For 11 crystals of space group P3m1 we calculated the Young's modulus, Poisson's ratio and elastic constant C12 with PBE, using VASP 6.6.1, and collected the results in the table below.

```
crystal     Young's modulus (GPa)  Poisson's ratio  C12 (GPa)
In2SbP                         57            0.287      32.98
Ga2SbP                         85            0.244      36.19
Al2SbP                         87            0.262      39.43
CuAgBr2                        19            0.404      26.42
Li3LaSbP                       80            0.217      19.22
Cd2TeSe                        36            0.345      32.10
Al6Sb2As3P                     88            0.260      39.71
Al3SbAsP                       93            0.256      37.64
BaCd2TeC                       56            0.291      33.20
AlGaSbAs                       82            0.247      35.20
ZnHgSe2                        47            0.333      36.68
```

The Poisson's ratio and the Young's modulus mostly move in opposite directions: a higher Poisson's ratio usually comes with a lower Young's modulus. Al6Sb2As3P and Li3LaSbP go against this tendency. Al6Sb2As3P has the higher Poisson's ratio of the two (0.260 against 0.217), yet its Young's modulus (88 GPa) is higher than that of Li3LaSbP (80 GPa). The highest Young's modulus here is that of Al3SbAsP, 93 GPa, and the lowest is that of CuAgBr2, 19 GPa.